### Surface energy, work function and mean nearest-neighbour distance computed for films that contain palladium

Calculations with r2SCAN+D3(BJ)-ATM in the unnamed code were carried out for 6 films that contain palladium, and the resulting surface energy, work function and mean nearest-neighbour distance are tabulated below.

\begin{tabular}{lrrrrr}
\hline
crystal & crystal structure & film & surface energy (J/m²) & work function (eV) & mean nearest-neighbour distance (Å) \\
\hline
PdGe(001) & Pnma & 12.4 Å & 1.55 & 4.571 & 2.488 \\
ZrPd7As2(100) & I4/mmm & 8.1 Å & 1.55 & 4.527 & 2.542 \\
CuPd3Sn4(10-10) & P-3m1 & 3.6 Å & 1.07 & 4.526 & 2.564 \\
Pd4Mo(10-11) & R-3m & 4.7 Å & 2.12 & 4.806 & 2.591 \\
PdPt2(110) & I4/mmm & 3.9 Å & 2.26 & 5.583 & 2.691 \\
PdPt(101) & P4/mmm & 9.0 Å & 1.87 & 5.465 & 2.724 \\
\hline
\end{tabular}

- The work function mostly increases along with the mean nearest-neighbour distance.
- An exception is CuPd3Sn4(10-10): its mean nearest-neighbour distance is larger than that of PdGe(001) (2.564 Å against 2.488 Å), yet its work function is smaller (4.526 eV against 4.571 eV).
- PdPt(101) has the largest mean nearest-neighbour distance of the table, 2.724 Å, and PdGe(001) the smallest, 2.488 Å.